Listed here are 8 crystals that contain germanium with their density, density of states near the Fermi level and mean nearest-neighbour distance, all calculated at the rev-vdW-DF2 level using Quantum ESPRESSO.

```
crystal    structure  density (g/cm³)  DOS within 0.2 eV of the Fermi level (states/eV per atom)  mean nearest-neighbour distance (Å)
Mg2CdGeS4         Cm              3.9                                                      0.027                               2.5581
Ga2Ge2S5       P-3m1              4.2                                                      0.101                               2.5257
ZnGeO2        P4/nmm              5.2                                                      0.140                               2.0235
GePb5C4         P3m1              9.0                                                      0.219                               2.3563
Mg2CuGeO4         Cm              5.0                                                      0.316                               2.0239
Cu2GeSnO4         Cm              5.2                                                      0.321                               1.9872
Ta2Ge2SnC       P3m1              9.2                                                      0.534                               2.3657
Zr2Ge2SnC       P3m1              5.8                                                      0.556                               2.4434
```

At the top end, Zr2Ge2SnC reaches a density of states near the Fermi level of 0.556 states/eV per atom, and at the bottom end Mg2CdGeS4 has 0.027 states/eV per atom. In most cases a crystal with a higher density of states near the Fermi level also has a higher density. Compare Cu2GeSnO4 and GePb5C4: 0.321 states/eV per atom against 0.219 states/eV per atom for the density of states near the Fermi level, but 5.2 g/cm³ against 9.0 g/cm³ for the density, so the density of Cu2GeSnO4 is lower despite its higher density of states near the Fermi level. Averaged over the 3 crystals that contain tin, the density of states near the Fermi level is 0.470 states/eV per atom. For the others it is 0.161 states/eV per atom.